We ran WC calculations in SIESTA for 8 crystals of space group Fm-3m. The table shows the resulting minimum direct gaps. The structures used here come from an earlier relaxation with PBEsol, which is another method. No calculation is needed for the mean atomic mass. The formula gives it.

| crystal | minimum direct gap (eV) | mean atomic mass (u) |
|---|---|---|
| K2TaNbO6 | 1.69 | 45 |
| BaCaTi2O6 | 1.78 | 37 |
| BaSrTi2O6 | 1.78 | 42 |
| Na2TaNbO6 | 1.81 | 42 |
| K2TeCl6 | 2.63 | 46 |
| Ba2TiSnO6 | 2.85 | 54 |
| BaSrZr2O6 | 3.14 | 50 |
| BaSrHf2O6 | 3.57 | 68 |

BaSrHf2O6 has the largest minimum direct gap in the table, with 3.57 eV. K2TaNbO6 has the smallest minimum direct gap, with 1.69 eV. As a rule, a higher mean atomic mass comes with a larger minimum direct gap. There may be exceptions. Compare K2TaNbO6 (mean atomic mass 45 u, minimum direct gap 1.69 eV) with BaCaTi2O6 (mean atomic mass 37 u, minimum direct gap 1.78 eV). K2TaNbO6 has the higher mean atomic mass, yet the smaller minimum direct gap. Of the crystals listed, 3 contain strontium. Their minimum direct gap averages 2.83 eV, against 2.15 eV for the others.